# Films that contain cobalt, with calculated work function and mean nearest-neighbour distance

Calculated data: work function and mean nearest-neighbour distance of 15 films that contain cobalt. Method: LDA. Program: VASP.

```
crystal,crystal structure,film,work function (eV),mean nearest-neighbour distance (Å)
Co2C(001),Pnnm,4.2 Å,5.44,1.813
FeCoNi(100),–,"12 Å, Co at the surface",5.40,2.384
FeCoNiPt(110),P4mm,7.3 Å,5.29,2.383
CoNiSi4(001),C2/m,19.2 Å,5.27,2.274
CoNi2O3(001),Immm,8.9 Å,5.16,1.933
CoNiSi2(010),Pmn2_1,15.4 Å,5.11,2.238
FeCoRuSi(110),F-43m,8.0 Å,5.11,2.391
CoNi2Si6(100),Immm,5.6 Å,5.09,2.281
Fe2CoNiB2(110),Fmm2,7.0 Å,4.97,2.012
CoPt2IrSi4(100),–,"7 Å, Co at the surface",4.91,2.260
CoOsSb4(110),P2/m,11.3 Å,4.84,2.482
AlCoNiAs(010),Pmc2_1,17.1 Å,4.76,2.294
Al5Co2(001),C2/m,5.9 Å,4.44,2.396
TiCoNi2Si2(010),Pmc2_1,6.8 Å,4.30,2.291
Sc3CoC4(100),Immm,8.4 Å,4.07,1.817
```

Sorting by mean nearest-neighbour distance does not put the work function in any clear order. Similar mean nearest-neighbour distance does not mean similar work function here. Co2C(001) and Sc3CoC4(100) have 1.813 Å and 1.817 Å, but 5.44 eV and 4.07 eV. For work function, the top value is 5.44 eV, for Co2C(001). The bottom value is 4.07 eV, for Sc3CoC4(100).